The table below lists mean nearest-neighbour distance, interlayer binding energy, layer spacing and band gap for 11 sheets that contain selenium, calculated with LDA in CP2K 2026.2.

| crystal | form | mean nearest-neighbour distance (Å) | binding energy of the two layers (J/m²) | layer spacing (Å) | band gap (eV) |
|---|---|---|---|---|---|
| ScGe2SbSe5 | turned 180°, Se over a deeper Se | 2.709 | 0.193 | 15.776 | 0.000 |
| GeSb2Se4 | parallel, Se over Sb | 2.748 | 0.221 | 13.073 | 0.000 |
| BiSbTeSe2 | turned 180°, Se over Se | 2.880 | 0.108 | 10.649 | 0.623 |
| Bi2Se3 | parallel, Se over Bi | 2.875 | 0.203 | 9.710 | 0.517 |
| GaInSe2 | turned 180°, Se over Se | 2.535 | 0.077 | 8.823 | 1.214 |
| InSe | parallel, Se over a hollow | 2.626 | 0.164 | 8.227 | 0.999 |
| In2SeS | parallel, S over In | 2.565 | 0.174 | 8.063 | 1.107 |
| MoTeSe | turned 180°, Te over Se | 2.583 | 0.124 | 7.329 | 0.813 |
| MoSe2 | turned 180°, Se over Se | 2.509 | 0.117 | 7.040 | 1.477 |
| TiSe2 | parallel, Se over Se | 2.514 | 0.142 | 6.538 | 0.000 |
| TiTeSe | parallel, Se over Ti | 2.582 | 0.209 | 6.516 | 0.000 |

A mean band gap of 1.107 eV is found for the 3 crystals that contain indium, and one of 0.429 eV for the others. The data indicate that a lower interlayer binding energy is usually found alongside a larger band gap. Against the tendency, In2SeS shows a larger band gap than BiSbTeSe2 (1.107 eV against 0.623 eV) together with a higher interlayer binding energy (0.174 J/m² against 0.108 J/m²).